**Volume per atom, band gap on the k-point mesh and formation energy across a set of crystals that contain sodium**

The table gives calculated values of the volume per atom, band gap on the k-point mesh and formation energy for 19 crystals that contain sodium. The calculations were done in VASP 6.6.1 with PBE+U. A gap below 0.1 eV counts as zero.

```
crystal	structure	volume per atom (Å³)	gap on the k-point mesh (eV)	formation energy (eV/atom)
Na2CdFeF7	Imma	14.85	3.48	-2.73
NaVO3	C2/c	15.03	3.26	-2.38
K2Na2V2O7	P6_3/mmc	20.68	3.04	-2.23
Na6TiMn2F18	P-3m1	13.84	3.02	-3.02
Na3CoF6	P2_1/c	12.87	2.20	-2.73
Na3Fe2BiO6	C2/m	12.52	2.11	-1.73
Rb2NaV3F12	R-3m	16.94	2.06	-3.22
Na4MnF7	I-4m2	15.46	1.85	-2.87
Na4Ti3Mn2O12	P-3	11.09	1.63	-2.58
NaTlNiO2	P2_1/c	15.00	1.44	-1.06
Na3Fe3TeO8	C2/m	12.60	1.37	-1.76
Na4Mn3FeO8	P2/m	11.18	1.36	-1.97
Na2MnTl3F9	Pmc2_1	17.38	1.34	-2.50
Na8Li6Fe2O9	P1	12.38	1.33	-1.67
Na3Tl3CoO4	P6_3mc	17.61	0.98	-0.99
Na2LiCrF7	Ima2	12.93	0.91	-2.92
Na4CrPdO5	Cmcm	13.27	0.91	-1.71
NaEu4B3N6	Im-3m	15.38	0.44	-1.20
NaV6Cu2O12	P-3	11.22	0.00	-2.16
```

The volume per atom and the band gap on the k-point mesh do not seem to be related in any clear way for these crystals. Na2CdFeF7 and NaTlNiO2 have nearly the same volume per atom (14.85 Å³ and 15.00 Å³), but their band gap on the k-point mesh is clearly different, 3.48 eV for Na2CdFeF7 and 1.44 eV for NaTlNiO2.